### Mean nearest-neighbour distance, surface energy, band gap and work function of films that contain lithium

Here are 12 films that contain lithium. The mean nearest-neighbour distance, surface energy, band gap and work function in each row come from PBEsol calculations run in GPAW.

\begin{tabular}{lrrrrrr}
\hline
crystal & crystal structure & film & mean nearest-neighbour distance (Å) & surface energy (J/m²) & band gap (eV) & work function (eV) \\
\hline
Li2CdAg(100) & F-43m & 6.9 Å & 2.70 & 0.826 & 0.0 & 3.674 \\
LiNbS2(10-10) & P6\_3/mmc & 8.7 Å & 2.45 & 1.590 & 0.0 & 4.437 \\
Li2GaPd(110) & F-43m & 10.6 Å & 2.54 & 0.996 & 0.0 & 3.746 \\
Li3Cd(110) & Fm-3m & 11.6 Å & 2.78 & 0.655 & 0.0 & 3.441 \\
Li3Ag2(110) & P4/mmm & 8.9 Å & 2.72 & 0.685 & 0.0 & 3.398 \\
LiCoAs(001) & P4/nmm & 12.1 Å & 2.44 & 0.432 & 0.0 & 2.899 \\
LiAl3(111) & Cu3Au type & 11.6 Å & 2.80 & 0.895 & 0.0 & 4.045 \\
Ba2Li2CS(11-20) & P-6m2 & 4.1 Å & 2.43 & 0.385 & 0.0 & 2.119 \\
LiYSi(10-10) & P-62m & 18.0 Å & 2.74 & 1.466 & 0.0 & 2.982 \\
Li3Ga2(0001) & R-3m & 13.8 Å & 2.62 & 1.894 & 0.0 & 4.338 \\
Li3Ag(110) & Fm-3m & 6.8 Å & 2.68 & 0.680 & 0.0 & 3.450 \\
LiGaGe(11-20) & P6\_3mc & 8.4 Å & 2.56 & 0.766 & 0.0 & 3.776 \\
\hline
\end{tabular}

The surface energy ranges from 0.385 J/m² for Ba2Li2CS(11-20) up to 1.894 J/m² for Li3Ga2(0001). Crystals with a larger work function mostly have a higher surface energy too. LiYSi(10-10) and LiGaGe(11-20) are one counterexample. The work function of LiGaGe(11-20) (3.776 eV) is larger than that of LiYSi(10-10) (2.982 eV), but the surface energy of LiGaGe(11-20) (0.766 J/m²) is lower than that of LiYSi(10-10) (1.466 J/m²).